# Gap between filled and empty levels and maximum atomic spin moment for a set of point defects in crystals that contain tellurium

In this exercise we examine 8 point defects in crystals that contain tellurium. The table reports their gap between filled and empty levels and maximum atomic spin moment, each calculated with r2SCAN as implemented in the unnamed plane-wave code. It should be mentioned that the crystal structures had been relaxed with PBEsol before these values were calculated.

```
crystal        crystal structure                                                              defect  gap between filled and empty levels (eV)  max. spin moment of an atom (μB)
Cd3Hg3Te3Se2S                 Cm                   Te-on-Hg antisite (site 2 of 2), cell of 36 atoms                                       0.1                               0.0
GeTe2O6                   P2_1/c                                          Cl-doped, cell of 36 atoms                                       1.2                               0.1
Mg3TeO6                      R-3                                           N-doped, cell of 40 atoms                                       1.4                               0.6
Na2Cu2TeO6                  C2/m                                    H interstitial, cell of 34 atoms                                       0.1                               0.6
Ni3TeO6                       R3                                           N-doped, cell of 40 atoms                                       0.5                               1.6
Fe2TeSO8F2                    C2                                    O interstitial, cell of 29 atoms                                       1.6                               3.9
Cd2TeS                      P3m1  Mn-doped, +3% biaxial strain in the (0001) plane, cell of 36 atoms                                       0.6                               4.3
CsGdCdTe3                   Cmcm                                          Sb-doped, cell of 36 atoms                                       0.0                               7.0
```

The largest gap between filled and empty levels in the table belongs to the O interstitial in Fe2TeSO8F2 (1.6 eV), the smallest to Sb-doped CsGdCdTe3 (0.0 eV). In this table, the maximum atomic spin moment and the gap between filled and empty levels show no clear relation to each other. Grouping the table, we obtain a mean gap between filled and empty levels of 0.2 eV for the 3 crystals that contain cadmium and of 1.0 eV for all others.